## Results for crystals of space group Amm2: density and volume per atom

For 10 crystals of space group Amm2, the density and volume per atom were calculated with PET-OMat-S, using UPET 0.3.1. The values are collected below. Unlike the other columns, the mean atomic mass comes from the formula, not from the calculations.

| crystal | density (g/cm³) | mean atomic mass (u) | volume per atom (Å³) |
|---|---|---|---|
| Mg4GaInAg2S8 | 3.354 | 47 | 23.33 |
| TaSb2PO10 | 4.826 | 44 | 15.12 |
| HfWO5 | 7.199 | 63 | 14.58 |
| SrCaTi2O6 | 4.353 | 32 | 12.19 |
| PbSnS2 | 6.172 | 98 | 26.23 |
| CrW2CN2 | 13.126 | 77 | 9.69 |
| ZrHf2Ti5N4 | 7.513 | 62 | 13.69 |
| SrSnS3 | 3.927 | 61 | 25.58 |
| Zr2HfSnO8 | 7.230 | 51 | 11.63 |
| ReSnO5 | 6.376 | 55 | 14.32 |

The volume per atom is largest for PbSnS2 (26.23 Å³) and smallest for CrW2CN2 (9.69 Å³). In most cases a crystal whose density is higher than another's has a volume per atom that is smaller. Compare HfWO5 and SrCaTi2O6: the density is 7.199 g/cm³ for HfWO5 and 4.353 g/cm³ for SrCaTi2O6, while the volume per atom is 14.58 Å³ and 12.19 Å³. So here the higher density goes with the larger volume per atom. Mean atomic mass: 63 u for HfWO5, 32 u for SrCaTi2O6. This explains why HfWO5 is the denser of the two although its volume per atom is larger. Density is the ratio of these two quantities, and here the mass wins. Split by whether they contain sulfur, the crystals give mean volumes per atom of 25.05 Å³ (the 3 that do) and 13.03 Å³ (the rest).